The minimum direct gaps of crystals that contain sulfur

I ran r2SCAN calculations in GPAW for 13 crystals that contain sulfur, and the table gives the minimum direct gaps that came out of them. The mean atomic mass is given by the formula and does not depend on the calculations.

| crystal | structure | minimum direct gap (eV) | mean atomic mass (u) |
|---|---|---|---|
| Cd4SeS3 | Pm | 1.4 | 78.10 |
| CdHgS2 | Pca2_1 | 0.7 | 94.28 |
| Pb2TeS | P4/mmm | 0.3 | 143.51 |
| MgZnCd2S4 | P3m1 | 2.0 | 55.34 |
| Zn2CdHg3S6 | P3m1 | 0.7 | 86.44 |
| Zn8Se3S5 | P3m1 | 2.0 | 57.52 |
| CdAg2HgAs2S6 | P1 | 1.7 | 72.58 |
| Na4Ag4Te2SeS | I4mm | 0.6 | 74.14 |
| AlGaCu2Se2S2 | C2 | 1.3 | 55.73 |
| LiHS | Ama2 | 3.9 | 13.34 |
| Sr2SO5 | C2/m | 3.6 | 35.91 |
| KHf2BiS6 | P4/mmm | 0.7 | 79.74 |
| KInS2 | R-3m | 2.7 | 54.51 |

As a tendency, the mean atomic mass falls as the minimum direct gap rises in this table. Compare CdHgS2 with Na4Ag4Te2SeS. Although CdHgS2 has the larger minimum direct gap, 0.7 eV against 0.6 eV, its mean atomic mass of 94.28 u is higher than that of Na4Ag4Te2SeS, 74.14 u. The minimum direct gap ranges from 0.3 eV for Pb2TeS to 3.9 eV for LiHS. Whether all of these crystals can be made is not something these calculations reveal, and some exist only on paper.